# Crystals of space group Amm2: volume per atom and density

Listed below are 12 crystals of space group Amm2 with their volume per atom and density. The values were calculated in UPET at the PET-OMAD-S level.

| crystal | volume per atom (Å³) | density (g/cm³) |
|---|---|---|
| CaZn3Se4 | 26.28 | 4.36 |
| BaCaTi2O6 | 12.09 | 5.07 |
| Ta2WCN2 | 11.25 | 14.41 |
| Ca2GeSn | 26.68 | 4.22 |
| SnPN3 | 13.77 | 4.62 |
| Al4AsP3 | 21.04 | 2.72 |
| TiVB2 | 9.57 | 5.22 |
| Al3BSb2As2 | 23.11 | 4.36 |
| SrZrO3 | 14.14 | 5.33 |
| Sr3CaZn2N4 | 17.86 | 4.55 |
| BaZr2PbO6 | 14.55 | 7.11 |
| ZrSnPb2O6 | 14.04 | 8.52 |

The calculated density was highest for Ta2WCN2 (14.41 g/cm³) and lowest for Al4AsP3 (2.72 g/cm³). Where the volume per atom was larger, the density was usually lower. One counterexample was BaZr2PbO6, whose volume per atom of 14.55 Å³ was larger than that of BaCaTi2O6, at 12.09 Å³. Its density, 7.11 g/cm³, was nevertheless higher than the 5.07 g/cm³ found for BaCaTi2O6. For BaZr2PbO6 the mean atomic mass was 62 u, and for BaCaTi2O6 it was 37 u. This difference made BaZr2PbO6 the denser of the two, even though its volume per atom was larger. Of the crystals in the table, 3 contain nitrogen. Their density averaged 7.86 g/cm³, whereas the others averaged 5.21 g/cm³.